Calculations with LDA in SIESTA gave work function and density of states near the Fermi level for 11 sheets that contain sulfur. The results are listed below. Before these calculations, the structures had been relaxed with PBE+D3(BJ).

| crystal | form | work function (eV) | DOS within 0.2 eV of the Fermi level (states/eV per atom) |
|---|---|---|---|
| ZrSnSe2S2 | single layer | 6.211 | 0.19 |
| Ta2PdSe3S3 | 2 layers | 5.487 | 0.15 |
| HfSnSe2S2 | single layer | 6.004 | 0.17 |
| NbWSe3S | single layer | 5.880 | 0.67 |
| Ta4MoS10 | 2 layers | 6.101 | 0.50 |
| ZrMoS4 | single layer | 6.275 | 0.60 |
| NbSeS | parallel, Se over a hollow | 6.085 | 0.91 |
| Zr2Sn2Se7S | 2 layers | 6.097 | 0.23 |
| ReMoS4 | 3 layers | 4.726 | 0.45 |
| Nb5S8 | 2 layers | 6.061 | 0.34 |
| HfTeS | 3 layers | 5.049 | 0.23 |

Here the density of states near the Fermi level says little about the work function. No clear trend is seen. 3 crystals contain zirconium. Their mean work function is 6.194 eV. For the others it is 5.674 eV.